## Computed volume per atom, net spin moment per atom and density of crystals that contain nickel

The volume per atom, net spin moment per atom and density of 11 crystals that contain nickel were calculated with LDA in CP2K and are gathered in the table that follows.

```
crystal,structure,volume per atom (Å³),net moment per atom (μB),density (g/cm³)
InNiBr3,Pnma,23.6,0.4,5.816
NiPS3,C2/m,17.0,0.0,3.639
MnNiSeS,Pmc2_1,16.5,0.8,5.652
RbNiF3,cubic perovskite,12.4,0.0,5.398
MnNi,CsCl type,11.4,2.2,8.285
ZnCo3NiCu3,P-6m2,10.8,0.6,9.471
MnNi3,Cu3Au type,10.4,1.2,9.184
MnNi,Amm2,10.4,0.0,9.044
ZnNi2O4,spinel,9.4,0.3,6.244
Mg2NiO3,Immm,8.9,0.0,4.806
Ni3SO6,R3,8.7,0.6,5.811
```

The volume per atom ranges from 8.7 Å³ for Ni3SO6 to 23.6 Å³ for InNiBr3. Within this table there is no discernible connection between the volume per atom and the density. The densities here are computed as the mean atomic mass in u divided by the volume per atom in Å³, times 1.6605 to convert to g/cm³. Taking only the 3 crystals that contain oxygen, the volume per atom averages 9.0 Å³, whereas the others average 14.1 Å³.